Calculated mean nearest-neighbour distance, electron affinity and surface energy of films with (010) faces

For 11 films with (010) faces, the mean nearest-neighbour distance, electron affinity and surface energy were computed with PBEsol in Quantum ESPRESSO 7.5, and the results appear in the table.

```
crystal          crystal structure    film  mean nearest-neighbour distance (Å)  electron affinity (eV)  surface energy (J/m²)
SiGeO4(010)                     Pc  15.3 Å                                1.645                     5.1                    1.7
Ga3InAs2P2(010)                 Cm   6.0 Å                                2.389                     4.9                    0.8
Ta2O5(010)                    Cmmm  13.0 Å                                1.929                     4.7                    0.7
GaPN2O(010)                     Cm  13.2 Å                                1.642                     4.4                    2.2
GaInN2(010)                 Pmc2_1   5.8 Å                                1.952                     4.3                    1.5
Sn2TeS(010)                     Cm   6.4 Å                                2.680                     4.2                    0.4
Al2In2BAs5(010)                 Cm   4.0 Å                                2.291                     3.9                    0.5
AgBiO2(010)                   C2/m   8.8 Å                                2.063                     3.5                    0.4
Na2MnCl4(010)                 Pbam  11.7 Å                                2.545                     3.4                    0.3
ScAlCu2O4(010)                C2/m   4.5 Å                                1.836                     2.6                    1.2
Rb2S(010)                     Pnma  10.1 Å                                3.157                     1.3                    0.2
```

Where the electron affinity was larger, the surface energy was usually higher too. Not every pair followed this tendency. Sn2TeS(010) had the larger electron affinity (4.2 eV against 2.6 eV for ScAlCu2O4(010)), yet its surface energy was lower: 0.4 J/m² against 1.2 J/m². Among these crystals, SiGeO4(010) had the largest electron affinity, at 5.1 eV, and Rb2S(010) the smallest, at 1.3 eV.